### Point defects in crystals that contain oxygen: outward shift of the neighbours and gap between filled and empty levels

For 9 point defects in crystals that contain oxygen, the outward shift of the neighbours and gap between filled and empty levels were calculated with PBE in the unnamed plane-wave code. The values are given below.

```
crystal     crystal structure                                      defect  mean outward shift of neighbours (Å)  gap between filled and empty levels (eV)
BaSrIn2O5                  Cc         Ba-on-Sr antisite, cell of 36 atoms                                 0.082                                      1.05
Mg3Zn2O5                 R-3m  Mg vacancy (site 2 of 2), cell of 39 atoms                                 0.137                                      0.00
MgZnO2                  P-4m2                 O vacancy, cell of 31 atoms                                −0.088                                      2.05
ZrTiPb2O6                P4mm  O vacancy (next to 1 Ti), cell of 29 atoms                                 0.527                                      0.72
WO3                    P4/nmm                 W vacancy, cell of 31 atoms                                −0.126                                      0.00
LaCuO2                   R-3m                Cu vacancy, cell of 31 atoms                                 0.217                                      0.00
GeSnO4                 P2_1/c                Ge vacancy, cell of 35 atoms                                 0.124                                      0.00
MgTi2GeO6                  R3                Mg vacancy, cell of 39 atoms                                 0.072                                      1.28
Ba4Cu2S3O3                 Cm  Ba vacancy (site 4 of 4), cell of 35 atoms                                 0.305                                      0.07
```

Mean gap between filled and empty levels: 1.11 eV for the 3 crystals that contain magnesium, 0.31 eV for all others. Sorting by the outward shift of the neighbours gives no clear ordering of the gap between filled and empty levels.